The table below lists longitudinal speed of sound, density and elastic constant C11 for 10 crystals that contain antimony, all calculated at the r2SCAN level with VASP 6.6.1.

\begin{tabular}{lrrrr}
\hline
crystal & structure & longitudinal speed of sound (km/s) & density (g/cm³) & C11 (GPa) \\
\hline
AlSbO4 & I-4 & 3.3 & 3.1 & 44.0 \\
InSbTe2 & R-3m & 3.2 & 6.4 & 70.5 \\
Al3SbP2 & P3m1 & 6.5 & 3.2 & 139.9 \\
AlInSbAs & P3m1 & 4.5 & 4.9 & 100.1 \\
Al4Sb3P & P-43m & 5.3 & 3.9 & 96.0 \\
In3SbP2 & P3m1 & 4.3 & 5.1 & 98.8 \\
In2SbP & P-4m2 & 4.1 & 5.3 & 94.9 \\
Al4Bi2SbP & P3m1 & 4.4 & 4.9 & 96.0 \\
YbMg2Sb2 & P-3m1 & 4.0 & 5.5 & 91.4 \\
Ga3SbP2 & P3m1 & 5.3 & 4.7 & 139.4 \\
\hline
\end{tabular}

- Crystals with a higher longitudinal speed of sound mostly have a higher elastic constant C11 as well, though not in every case.
- For Al4Sb3P and AlInSbAs, things go the other way: Al4Sb3P leads in longitudinal speed of sound with 5.3 km/s against 4.5 km/s, but its elastic constant C11 is lower, at 96.0 GPa compared with 100.1 GPa.
- The 6 crystals that contain phosphorus have a mean elastic constant C11 of 110.8 GPa, and the others one of 76.5 GPa.